Computed substitution energy and distance to the site's neighbours, point defects in crystals that contain indium

For each of 11 point defects in crystals that contain indium, the file records the substitution energy and distance to the site's neighbours as calculated with PBEsol using GPAW 26.7.0.

\begin{tabular}{lrrrr}
\hline
crystal & crystal structure & defect & substitution energy (eV) & mean distance to neighbours (Å) \\
\hline
GaInAu & half-Heusler & Zn-doped, cell of 24 atoms & 0.2 & 2.6248 \\
AlGaInAs3 & Pm & Zn-doped, cell of 24 atoms & 1.0 & 2.4489 \\
Al2In2AsP3 & Pm & Si-doped, cell of 32 atoms & 1.6 & 2.4777 \\
Al2In3AsP4 & Cm & Pb-doped, cell of 30 atoms & 1.5 & 2.7007 \\
GaIn2Te2Se & P3m1 & Si-doped, cell of 24 atoms & 0.9 & 2.7762 \\
GaIn3S6 & R3 & Sn-doped, cell of 30 atoms & 0.8 & 2.6437 \\
AlGaIn2As4 & R3m & Cd-doped, cell of 32 atoms & 0.9 & 2.5869 \\
AlGa3In2As6 & Pm & Cd-doped, cell of 24 atoms & 1.0 & 2.5716 \\
AlInAs2 & P-4m2 & Zn-doped, cell of 32 atoms & 0.6 & 2.4518 \\
Nb2InC & P6\_3/mmc & N-doped, cell of 32 atoms & -0.9 & 2.1630 \\
AlGa2InAs4 & Pm & Hg-doped, cell of 32 atoms & 1.3 & 2.6054 \\
\hline
\end{tabular}

Si-doped Al2In2AsP3 has the highest substitution energy of all entries, at 1.6 eV. At the other end is N-doped Nb2InC, with -0.9 eV. There is no discernible trend connecting distance to the site's neighbours with substitution energy in this set. Splitting the table, the 7 crystals that contain aluminium average 1.1 eV in substitution energy, and the remainder 0.2 eV.